## Calculated band gap, effective electron mass and effective hole mass for crystals of space group R3

The following table covers 7 crystals of space group R3. It shows their calculated band gap, effective electron mass and effective hole mass, obtained with r2SCAN in the unnamed code. These results rest on structures relaxed with PBEsol, which is another method than the one used here. Keep in mind that the mean atomic mass is fixed by the formula. It is not an outcome of the calculations.

```
crystal,mean atomic mass (u),band gap (eV),electron mass (mₑ),hole mass (mₑ)
Li7NbO6,17,4.28,2.8,1.249
Zr3Si3N8,34,2.90,1.1,1.537
Hf3Si3N8,52,3.22,1.0,1.601
Lu4Y2O9,68,4.78,0.8,0.960
Zn3TeO6,42,1.88,0.3,1.907
MgCdGeSnO6,42,2.25,0.3,1.914
AlGa2InS6,47,1.70,0.1,0.624
```

For most crystals here, the effective electron mass and the band gap change in the same direction. A larger effective electron mass usually comes with a larger band gap. The tendency does not hold everywhere. Take Zr3Si3N8 and Lu4Y2O9. The effective electron mass of Zr3Si3N8 is 1.1 mₑ and that of Lu4Y2O9 is 0.8 mₑ, so Zr3Si3N8 has the larger effective electron mass. Even so, the band gap of Zr3Si3N8 is smaller than that of Lu4Y2O9, 2.90 eV compared with 4.78 eV. The largest band gap in this set belongs to Lu4Y2O9, and the smallest band gap belongs to AlGa2InS6. Their values are 4.78 eV and 1.70 eV.